For 8 crystals of the CsCl type, the mean nearest-neighbour distance, formation energy and density were computed at the r2SCAN level with VASP. The results are collected in the table. No calculation is required for the mean atomic mass, which is determined by the formula.

\begin{tabular}{lrrrr}
\hline
crystal & mean nearest-neighbour distance (Å) & formation energy (eV/atom) & density (g/cm³) & mean atomic mass (u) \\
\hline
NiPt & 2.562 & -0.0075 & 16.3 & 127 \\
PdRu & 2.657 & 0.5437 & 11.9 & 104 \\
LaZn & 3.251 & -0.3350 & 6.4 & 102 \\
SrCd & 3.500 & -0.3507 & 5.0 & 100 \\
YNb & 3.130 & 0.6546 & 6.4 & 91 \\
TiCd & 2.886 & 0.0596 & 7.2 & 80 \\
TiZn & 2.706 & -0.2339 & 6.2 & 57 \\
NaBr & 3.182 & -1.7436 & 3.4 & 51 \\
\hline
\end{tabular}

Where the density is higher, the mean nearest-neighbour distance is, as a rule, smaller. An exception is formed by LaZn and TiZn: the density of LaZn (6.4 g/cm³) is higher than that of TiZn (6.2 g/cm³), yet its mean nearest-neighbour distance (3.251 Å) is larger than that of TiZn (2.706 Å). Of all entries, the mean nearest-neighbour distance is largest for SrCd (3.500 Å) and smallest for NiPt (2.562 Å).